**Distance to the site's neighbours and maximum gap near the Fermi level for point defects in crystals that contain silicon, as calculated**

Calculations with r2SCAN in the unnamed plane-wave code give the distance to the site's neighbours and maximum gap near the Fermi level for the 20 point defects in crystals that contain silicon in the table below.

<table>
<tr><th>crystal</th><th>crystal structure</th><th>defect</th><th>mean distance to neighbours (Å)</th><th>max. gap near the Fermi level (eV)</th></tr>
<tr><td>Ca3SiO</td><td>Imma</td><td>8.33% S</td><td>2.5796</td><td>0.4</td></tr>
<tr><td>Cu2SiS3</td><td>Cmc2_1</td><td>As-doped, cell of 36 atoms</td><td>2.3139</td><td>1.2</td></tr>
<tr><td>Si3Ge4</td><td>Imm2</td><td>16.7% As</td><td>2.4641</td><td>0.3</td></tr>
<tr><td>HfSiC2</td><td>P3m1</td><td>Ga-doped, cell of 32 atoms</td><td>2.0817</td><td>1.2</td></tr>
<tr><td>SiGe</td><td>R-3m</td><td>Mg-doped, cell of 28 atoms</td><td>2.5501</td><td>0.3</td></tr>
<tr><td>Si3N4</td><td>P6_3/m</td><td>4.17% Nb</td><td>1.9767</td><td>2.1</td></tr>
<tr><td>In2Si2O7</td><td>C2/m</td><td>As-doped, cell of 44 atoms</td><td>2.2138</td><td>1.3</td></tr>
<tr><td>CdSiAs2</td><td>I-42d</td><td>25% Ga</td><td>2.5305</td><td>0.3</td></tr>
<tr><td>Y2Si2O7</td><td>C2/m</td><td>16.7% Sc</td><td>2.1282</td><td>5.5</td></tr>
<tr><td>ZnCu2SiSe4</td><td>I-4</td><td>Ga-doped, cell of 32 atoms</td><td>2.5584</td><td>0.8</td></tr>
<tr><td>Si7Ge</td><td>Cm</td><td>3.57% Al</td><td>2.4357</td><td>0.7</td></tr>
<tr><td>Si2GeO6</td><td>C2</td><td>Bi-doped, cell of 36 atoms</td><td>2.1009</td><td>3.7</td></tr>
<tr><td>Ni2SiO4</td><td>spinel</td><td>P-doped, cell of 56 atoms</td><td>1.5557</td><td>2.2</td></tr>
<tr><td>Si</td><td>diamond</td><td>Pb-doped, cell of 54 atoms</td><td>2.5620</td><td>0.7</td></tr>
<tr><td>Si4SnC5</td><td>R3m</td><td>Sb-doped, cell of 70 atoms</td><td>2.1063</td><td>1.3</td></tr>
<tr><td>SiC</td><td>R3m</td><td>3.12% Li</td><td>2.0910</td><td>0.4</td></tr>
<tr><td>SiO2</td><td>P4_2/mnm</td><td>Be-doped, cell of 48 atoms</td><td>1.8167</td><td>6.6</td></tr>
<tr><td>MgSiP2</td><td>I-42d</td><td>S-doped, cell of 40 atoms</td><td>2.3224</td><td>1.6</td></tr>
<tr><td>CdSiP2</td><td>I-42d</td><td>Se-doped, cell of 32 atoms</td><td>2.5107</td><td>0.7</td></tr>
<tr><td>ZrSiO4</td><td>I4_1/amd</td><td>Hf-doped, cell of 48 atoms</td><td>2.1940</td><td>5.2</td></tr>
</table>

Of all the crystals in the table, Ca3SiO with 8.33% S has the largest distance to the site's neighbours, 2.5796 Å, and P-doped Ni2SiO4 the smallest, 1.5557 Å. If we compare two crystals, the one with the larger distance to the site's neighbours will in most cases have the smaller maximum gap near the Fermi level. S-doped MgSiP2 and SiC with 3.12% Li go against this. Although S-doped MgSiP2 has the larger distance to the site's neighbours of the two (2.3224 Å and 2.0910 Å), its maximum gap near the Fermi level of 1.6 eV is larger than the 0.4 eV of SiC with 3.12% Li. A similar distance to the site's neighbours does not guarantee a similar maximum gap near the Fermi level. As-doped In2Si2O7 has 2.2138 Å and Hf-doped ZrSiO4 has 2.1940 Å, but their maximum gaps near the Fermi level are 1.3 eV and 5.2 eV. If we take the 7 crystals that contain oxygen, their distance to the site's neighbours averages 2.0841 Å. For the rest of the table the average is 2.3464 Å.